# Table of maximum gap near the Fermi level, maximum shift of a host atom and defect formation energy for point defects in crystals that contain magnesium

The table below lists maximum gap near the Fermi level, maximum shift of a host atom and defect formation energy for 10 point defects in crystals that contain magnesium, all calculated with r2SCAN in VASP.

```
crystal,crystal structure,defect,max. gap near the Fermi level (eV),max. shift of a host atom (Å),defect formation energy (eV)
MgO,wurtzite,"O vacancy, cell of 35 atoms",2.6,0.040,6.8
MgPb3S4,R-3m,"S vacancy (next to 6 Pb), cell of 31 atoms",0.6,0.095,2.3
MgZnO2,P4/mmm,"O vacancy (next to 2 Mg and 4 Zn), cell of 31 atoms",2.3,0.146,5.3
MgZnSnO4,Imma,"O vacancy (next to 1 Mg, 2 Sn and 1 Zn), cell of 27 atoms",1.6,0.155,5.0
Mg3ZnS3O,Amm2,"Zn vacancy, cell of 31 atoms",2.4,0.234,3.8
Mg4ZnCdO6,P2/m,"Mg vacancy (site 2 of 2), cell of 23 atoms",2.7,0.255,8.1
Mg2SnS3,Immm,"S vacancy (site 1 of 2), cell of 29 atoms",0.7,0.407,3.1
Mg3In2SiO8,Cm,"O vacancy (site 6 of 8), cell of 27 atoms",1.7,0.493,5.2
Mg3Te2Se,I-4m2,"Mg vacancy (next to 2 Se and 2 Te), cell of 29 atoms",1.3,0.811,4.6
MgCd4Te2Se3,Cm,"Se vacancy (next to 4 Cd), cell of 29 atoms",1.7,0.872,3.0
```

The Mg vacancy in Mg4ZnCdO6 shows the largest maximum gap near the Fermi level in the table (2.7 eV), while the S vacancy in MgPb3S4 shows the smallest (0.6 eV). The defect formation energy and the maximum gap near the Fermi level mostly rise together in this table. The O vacancy in Mg3In2SiO8 runs against this tendency: its defect formation energy of 5.2 eV is higher than that of the Zn vacancy in Mg3ZnS3O (3.8 eV), yet its maximum gap near the Fermi level, 1.7 eV, is smaller than the 2.4 eV of the Zn vacancy in Mg3ZnS3O. The defects are neutral, and their energies are for atoms exchanged with the pure elements.